A table of defect formation energy, maximum shift of a host atom and outward shift of the neighbours for point defects in crystals that contain aluminium

Below you will find 11 point defects in crystals that contain aluminium, together with their defect formation energy, maximum shift of a host atom and outward shift of the neighbours. These numbers were calculated using the unnamed code and r2SCAN.

| crystal | crystal structure | defect | defect formation energy (eV) | max. shift of a host atom (Å) | mean outward shift of neighbours (Å) |
|---|---|---|---|---|---|
| CaAl2Ni3 | P6/mmm | Ni vacancy, cell of 35 atoms | 1.569 | 0.16 | 0.04 |
| Al2Cu | Cmcm | Al vacancy (next to 8 Al and 4 Cu), cell of 35 atoms | 0.498 | 0.17 | -0.05 |
| ScAlN2 | Pna2_1 | Al vacancy, cell of 31 atoms | 9.549 | 0.30 | 0.17 |
| NbAl10Mo | R-3 | Al-on-Mo antisite, cell of 48 atoms | 2.490 | 0.09 | 0.05 |
| Al2O3 | R3m | Al vacancy (5-fold site), cell of 34 atoms | 4.046 | 0.26 | 0.06 |
| Al2GaAs2P | P3m1 | P-on-Ga antisite, cell of 24 atoms | 2.765 | 0.08 | 0.06 |
| LaYAl6 | P-6m2 | Al vacancy (site 1 of 2), cell of 47 atoms | 1.659 | 0.12 | -0.01 |
| Hf2AlPt2Sb | I-42d | Hf vacancy, cell of 23 atoms | 4.487 | 0.13 | -0.01 |
| Mg3AlGaO6 | R3m | Ga vacancy, cell of 43 atoms | 9.337 | 0.36 | 0.11 |
| Sc3AlGaN5 | Cm | Sc vacancy (site 3 of 3), cell of 29 atoms | 9.620 | 0.20 | 0.10 |
| La2MgZn3Al4 | P-4m2 | Al vacancy (site 3 of 3), cell of 29 atoms | 1.008 | 0.55 | -0.16 |

Of the crystals in the table, the Sc vacancy in Sc3AlGaN5 has the highest defect formation energy, at 9.620 eV, and the Al vacancy in Al2Cu has the lowest, at 0.498 eV. Broadly speaking, where the outward shift of the neighbours is larger, the defect formation energy is higher as well. Not every pair follows this. The defect formation energy of the Al-on-Mo antisite in NbAl10Mo (2.490 eV) is lower than that of the Hf vacancy in Hf2AlPt2Sb (4.487 eV), even though the Al-on-Mo antisite in NbAl10Mo has a larger outward shift of the neighbours, 0.05 Å against -0.01 Å.

We treat the defects as neutral, and the energies assume that atoms are exchanged with the pure elements.